# Maximum shift of a host atom and defect formation energy across point defects in crystals that contain selenium

The table lists the maximum shift of a host atom and defect formation energy of 16 point defects in crystals that contain selenium, calculated with PET-OMat-S+D3(BJ) in UPET.

```
crystal      crystal structure                                                       defect  max. shift of a host atom (Å)  defect formation energy (eV)
Mo2SeS3                  P-3m1                   Mo vacancy (next to 6 S), cell of 35 atoms                          0.075                         6.343
WMoSeS3                   P3m1                    W vacancy (site 1 of 2), cell of 35 atoms                          0.096                         5.877
Pt2Sn2SeS7                P3m1                   Sn vacancy (next to 6 S), cell of 35 atoms                          0.518                         5.022
WMoSe4                   P-3m1                          Se-on-Mo antisite, cell of 36 atoms                          0.171                         4.502
WSeS                     P-6m2                    S vacancy (site 2 of 2), cell of 35 atoms                          0.059                         3.846
W4SeS7                    P3m1                    S vacancy (site 5 of 7), cell of 47 atoms                          0.042                         3.628
Mo2TeSe3                  P3m1         Mo vacancy (next to 3 Se and 3 Te), cell of 23 atoms                          0.128                         3.535
ZnCdTeSe                   R3m                          Cd-on-Te antisite, cell of 28 atoms                          0.118                         3.240
Ga2SeS                   P-6m2   Se-on-Ga antisite (next to 1 Ga and 3 S), cell of 32 atoms                          0.658                         2.481
Sn4SeS7                     Pm                    S vacancy (site 6 of 7), cell of 23 atoms                          0.688                         1.850
Zn3Se2S                   P3m1                             S interstitial, cell of 25 atoms                          1.022                         1.817
BiSb3Te4Se2                 Cm  Bi-on-Se antisite (next to 1 Bi and 5 Sb), cell of 30 atoms                          0.205                         1.528
Bi2Sb2Te5Se                R3m            Se-on-Bi antisite (site 2 of 2), cell of 30 atoms                          0.284                         1.350
GaIn3Se2S2                P3m1                            In interstitial, cell of 33 atoms                          2.522                         1.038
Ga3InSe4                  P3m1            In-on-Ga antisite (site 1 of 3), cell of 32 atoms                          0.206                         0.139
Ga3InSe3S                 P3m1                             S interstitial, cell of 33 atoms                          1.108                        -0.077
```

The maximum shift of a host atom and the defect formation energy largely move in opposite directions. The Sn vacancy in Pt2Sn2SeS7 and the Cd-on-Te antisite in ZnCdTeSe go against this tendency: the Sn vacancy in Pt2Sn2SeS7 has the larger maximum shift of a host atom (0.518 Å against 0.118 Å), yet its defect formation energy is higher (5.022 eV against 3.240 eV). The S interstitial in Ga3InSe3S shows the lowest defect formation energy, -0.077 eV, and the Mo vacancy in Mo2SeS3 the highest, 6.343 eV. We split the table: the 3 crystals that contain indium average 0.367 eV in defect formation energy, the others 3.463 eV. Each defect is neutral, and its energy counts the exchanged atoms against the pure elements.